**On the maximum atomic spin moment and degree of spin polarisation near the Fermi level of crystals of four elements**

The following table gives the calculated maximum atomic spin moment and degree of spin polarisation near the Fermi level of 10 crystals of four elements. The calculations were carried out with WC in Quantum ESPRESSO. The crystal structures had been relaxed beforehand with r2SCAN. Unlike the other quantities, the mean atomic mass follows from the formula and is not a calculated result.

| crystal | mean atomic mass (u) | max. spin moment of an atom (μB) | degree of spin polarisation (%) |
|---|---|---|---|
| Ba2WMoO6 (Fm-3m) | 65.04 | 0.9 | 10.5 |
| Ba2CoMoO6 (Fm-3m) | 52.55 | 2.6 | 100.0 |
| Ba2FeMoO6 (Fm-3m) | 52.24 | 3.6 | 100.0 |
| Ba2MnMoO6 (Fm-3m) | 52.15 | 3.9 | 20.6 |
| Ba2VPN4 (P4mm) | 51.58 | 0.6 | 8.5 |
| RbV2BiO6 (I-42m) | 49.23 | 0.3 | 5.7 |
| BaSc2FeO6 (R-3) | 37.91 | 1.6 | 100.0 |
| SrSc2FeO6 (R-3) | 32.94 | 1.6 | 100.0 |
| CaSc2FeO6 (R-3) | 28.18 | 1.6 | 100.0 |
| TiCrSiC3 (P3m1) | 27.33 | 1.5 | 15.1 |

A tendency is seen for the maximum atomic spin moment to increase with the degree of spin polarisation near the Fermi level: crystals with a higher degree of spin polarisation near the Fermi level mostly show a larger maximum atomic spin moment. The tendency does not hold for BaSc2FeO6 and Ba2MnMoO6. Here BaSc2FeO6 has the higher degree of spin polarisation near the Fermi level (100.0 %, against 20.6 % for Ba2MnMoO6), but its maximum atomic spin moment, 1.6 μB, is smaller than the 3.9 μB found for Ba2MnMoO6. The 4 crystals that contain iron have a mean degree of spin polarisation near the Fermi level of 100.0 %, while the mean for the remaining crystals is 26.7 %.